Listed here are 8 crystals of space group P4/mmm together with their elastic constant C12 and product of resistivity and mean free path, as calculated in VASP at the PBEsol level.

| crystal | C12 (GPa) | resistivity × mean free path (×10⁻¹⁶ Ω m²) |
|---|---|---|
| TiTaAl2 | 52.49 | 9.81 |
| In2Ir | 56.00 | 15.96 |
| TaNbAg2 | 83.04 | 6.75 |
| Ti3Al2W | 127.37 | 17.71 |
| TaAl2Ru3 | 143.88 | 13.61 |
| NbMoSi4 | 149.98 | 21.93 |
| Ta3Mo | 193.78 | 4.94 |
| TaCo2Rh | 219.86 | 9.62 |

The product of resistivity and mean free path and the elastic constant C12 do not appear to be related in any consistent way here. Crystals that contain tantalum, of which there are 5, have a mean product of resistivity and mean free path of 8.95 ×10⁻¹⁶ Ω m². The rest average 18.53 ×10⁻¹⁶ Ω m².